# Crystals of space group Fd-3m compared by minimum direct gap and density

This table covers 18 crystals of space group Fd-3m. Its columns hold the minimum direct gap and density, which we obtain from PBEsol calculations in VASP. The mean atomic mass does not come from the calculations. It follows from the formula.

```
crystal	minimum direct gap (eV)	mean atomic mass (u)	density (g/cm³)
Si3N4	3.3	20.04	4.0
NaAlO2	1.4	20.49	2.2
Sc2Zr2O7	1.7	34.94	4.9
ScGaN2	1.4	35.67	5.7
Y2Ge2O7	3.5	39.55	5.9
La2Zr2O7	3.9	52.02	6.1
CuReO4	1.8	52.29	6.6
Cd2Sb2O7	0.7	52.76	7.0
Si2Bi2O7	3.4	53.28	8.1
CsGaO2	3.0	58.66	5.3
Ta2Cd2O7	2.4	63.52	8.3
Lu2Sn2O7	2.7	63.58	8.6
Os2Sb2O7	0.3	66.91	9.3
Lu2Hf2O7	2.5	74.45	10.1
Lu2Pb2O7	1.0	79.67	10.1
Hf3N4	1.0	84.50	10.8
Pb2Bi2O7	1.9	85.85	9.7
SnSe2	0.4	92.22	5.8
```

The density is highest for Hf3N4 and lowest for NaAlO2: 10.8 g/cm³ against 2.2 g/cm³. Crystals with a higher mean atomic mass mostly have a higher density as well. The tendency fails for SnSe2 against Ta2Cd2O7: the mean atomic mass of SnSe2 is higher (92.22 u versus 63.52 u), and still its density is lower (5.8 g/cm³ versus 8.3 g/cm³). The volume per atom explains the result. For SnSe2 it is 26.439 Å³, for Ta2Cd2O7 only 12.760 Å³. Since density is the mean atomic mass divided by this volume, SnSe2 ends up less dense even though its atoms weigh more. We find a further counterexample in CsGaO2 and La2Zr2O7. The mean atomic mass of CsGaO2 is higher (58.66 u compared with 52.02 u), but the density of CsGaO2 is lower than that of La2Zr2O7, at 5.3 g/cm³ against 6.1 g/cm³. Although the atoms of CsGaO2 are heavier than those of La2Zr2O7, they occupy more space: 18.530 Å³ per atom compared with 14.071 Å³. Density is mean atomic mass over volume per atom, so this difference in volume makes CsGaO2 the less dense crystal. The 3 crystals that contain lutetium have a mean density of 9.6 g/cm³, while the others average 6.6 g/cm³.